Crystals of space group P-3m1 compared by elastic constant C33, elastic constant C13 and elastic constant C11

We use MACE to calculate, with MACE-MPA-0, the elastic constant C33, elastic constant C13 and elastic constant C11 of 8 crystals of space group P-3m1. The table collects the results.

| crystal | C33 (GPa) | C13 (GPa) | C11 (GPa) |
|---|---|---|---|
| CuAu5Sn6 | 111.78 | 54.29 | 89.8 |
| RbAu3Se2 | 8.37 | 7.49 | 14.6 |
| ZrCrN2 | 495.69 | 155.23 | 291.6 |
| Ba3Ru2SnO9 | 237.27 | 88.52 | 227.9 |
| ZrNbC2 | 495.00 | 173.88 | 356.2 |
| K3IBr2 | 18.92 | 9.32 | 19.8 |
| Ni6Cu2AuSn3 | 239.56 | 102.32 | 240.8 |
| CuPdSn2 | 142.87 | 57.49 | 100.7 |

Every crystal keeps its place when we switch the sorting from elastic constant C11 to elastic constant C13.